For 9 point defects in crystals that contain oxygen, the maximum atomic spin moment and maximum gap near the Fermi level were calculated at the TPSS level using VASP 6.6.1. The results are collected in the following table. The crystal structures were relaxed beforehand with PBE.

| crystal | crystal structure | defect | max. spin moment of an atom (μB) | max. gap near the Fermi level (eV) |
|---|---|---|---|---|
| Na5MnO4 | Pmn2_1 | 12.5% N | 3.425 | 0.354 |
| InNi2SbO6 | R3 | Sb-on-In antisite, cell of 40 atoms | 1.607 | 0.788 |
| HfGe2SnO8 | C222 | Ge vacancy, cell of 35 atoms | 0.583 | 1.700 |
| MgCO3 | R-3c | Li interstitial, cell of 41 atoms | 0.374 | 2.814 |
| KBe2BO3F2 | R32 | Ge-doped, cell of 36 atoms | 0.339 | 3.703 |
| ZrTi3O8 | P1 | Li interstitial, cell of 25 atoms | 0.287 | 2.568 |
| KO | P-62m | Cl-doped, cell of 36 atoms | 0.256 | 2.820 |
| CaMg2S3O12 | P6_3/m | Li-doped, cell of 36 atoms | 0.057 | 6.107 |
| BaSrTi2O6 | I4mm | Ba vacancy, cell of 39 atoms | 0.052 | 1.994 |

In general, the larger the maximum atomic spin moment, the smaller the maximum gap near the Fermi level, although the trend is not strict. The trend does not hold for every pair. Ge-doped KBe2BO3F2 has the larger maximum atomic spin moment (0.339 μB against 0.052 μB), yet its maximum gap near the Fermi level is larger than that of the Ba vacancy in BaSrTi2O6 (3.703 eV against 1.994 eV). The largest maximum gap near the Fermi level in the table belongs to Li-doped CaMg2S3O12, with 6.107 eV. The smallest belongs to Na5MnO4 with 12.5% N, with 0.354 eV.